# Crystals of space group P6_3/mmc that contain arsenic: calculated lattice parameter a, density and maximum zone-centre phonon frequency without LO shift

We collect here the lattice parameter a, density and maximum zone-centre phonon frequency without LO shift of 8 crystals of space group P6_3/mmc that contain arsenic. Each value was computed with PET-OMat-S using UPET 0.3.1.

| crystal | a (Å) | density (g/cm³) | max. phonon at Γ, no LO shift (cm⁻¹) |
|---|---|---|---|
| SrAuAs | 4.53 | 7.802 | 150 |
| Na3As | 5.10 | 2.343 | 201 |
| CaAuAs | 4.45 | 7.513 | 205 |
| CeIrAs | 4.29 | 10.966 | 228 |
| SrIrAs | 4.20 | 8.219 | 238 |
| CaCuAs | 4.19 | 4.898 | 238 |
| SrRhAs | 4.20 | 6.176 | 244 |
| MoAs | 3.35 | 8.693 | 293 |

Where the maximum zone-centre phonon frequency without LO shift is higher, the lattice parameter a is usually smaller. A counterexample is found in SrRhAs and CaCuAs. With 244 cm⁻¹ against 238 cm⁻¹, SrRhAs has the higher maximum zone-centre phonon frequency without LO shift. With 4.20 Å against 4.19 Å, its lattice parameter a is still larger than that of CaCuAs.